For 14 crystals of four elements, the volume per atom and density were calculated with GFN1-xTB in tblite and are given in the table. The mean atomic mass is not a calculated result but follows from the formula.

```
crystal       structure  volume per atom (Å³)  mean atomic mass (u)  density (g/cm³)
ZnPb3Te2Se2         R3m                 27.01                   138              8.5
AlIn3As3N          P3m1                 22.73                    76              5.6
Ti2VCN2            Immm                  8.71                    31              5.9
In6SbAs4P          P3m1                 28.78                    95              5.5
Al3InAs2P2   I2_12_12_1                 22.52                    51              3.8
TaWMo2Se8            Cm                 19.07                    99              8.6
In4BiAsP2            P1                 30.28                   101              5.5
AlGa6Sb2As5          Cm                 24.96                    76              5.1
Al8SbAsP6           R3m                 21.97                    37              2.8
AlGa2In2As5         R3m                 24.41                    77              5.2
Al2In2AsP3         Amm2                 23.70                    56              4.0
GaIn3As3N           R3m                 23.85                    82              5.7
In4AsP2N          P-42m                 24.28                    76              5.2
Al3Ga2As3P2        Imm2                 22.17                    51              3.8
```

The mean atomic mass mostly increases along with the volume per atom. This does not hold for AlGa6Sb2As5 and TaWMo2Se8. The volume per atom of AlGa6Sb2As5 is larger, 24.96 Å³ against 19.07 Å³, while its mean atomic mass is lower, 76 u against 99 u. For the 11 crystals that contain arsenic, the volume per atom averages 24.51 Å³. The remaining crystals average 18.26 Å³. Among the crystals listed, the volume per atom is largest for In4BiAsP2 at 30.28 Å³ and smallest for Ti2VCN2 at 8.71 Å³.